Below are the lattice parameter c and mean nearest-neighbour distance of 8 crystals of space group Fmmm that contain iodine, each calculated with PBE using VASP.

```
crystal    c (Å)  mean nearest-neighbour distance (Å)
CsSnPbI5  17.012                                 3.23
CaBiI     11.967                                 3.15
CaSbI     11.595                                 3.04
CsAuIBr2  11.907                                 2.86
CsGeI2Br  15.899                                 3.15
CaPI      10.960                                 2.75
InTlAsI   12.382                                 2.99
NaAlAsI   11.716                                 2.77
```

The lattice parameter c is largest for CsSnPbI5 and smallest for CaPI, at 17.012 Å and 10.960 Å respectively. Crystals with a larger lattice parameter c mostly have a larger mean nearest-neighbour distance as well, though not in every case. CsAuIBr2 and CaSbI do not fit the tendency. With 11.907 Å against 11.595 Å, CsAuIBr2 has the larger lattice parameter c, while its mean nearest-neighbour distance of 2.86 Å is smaller than the 3.04 Å of CaSbI. Mean lattice parameter c: 14.939 Å for the 3 crystals that contain caesium, 11.724 Å for all others.